Calculations with MACE-MPA-0 in MACE yield the lattice parameter a and elastic constant C33 of the 13 crystals of space group P31m in the table.

```
crystal,a (Å),C33 (GPa)
Al3Ga2InAs6,7.10,134
ScGa3In2N6,5.83,254
YSc3Ga3In2As9,6.76,113
Al3Ga2InN6,5.58,352
Na2TeO,7.87,62
Mg3Si2GeP6,6.79,131
GePb6C5,6.73,143
Zn6Te5Se,7.50,93
Na2SO,7.11,90
NiBi2,6.45,59
Al2Ga3InAs3N3,6.17,156
TaNbN,5.35,380
Na2SeO,7.49,74
```

No crystal in the table exceeds the elastic constant C33 of TaNbN (380 GPa), and none falls below that of NiBi2 (59 GPa). Where the lattice parameter a is larger, the elastic constant C33 is mostly lower. A counterexample is Al3Ga2InAs6, whose lattice parameter a of 7.10 Å is larger than the 6.45 Å of NiBi2, while its elastic constant C33, 134 GPa, is higher than the 59 GPa found for NiBi2. A mean elastic constant C33 of 286 GPa holds for the 4 crystals that contain nitrogen, and one of 100 GPa for the others. The series Na2SO 90 GPa, Na2SeO 74 GPa, Na2TeO 62 GPa changes one element down a group, and the elastic constant C33 decreases at each step. Calculations of this kind do not show whether all of these crystals can be made, and some exist only on paper.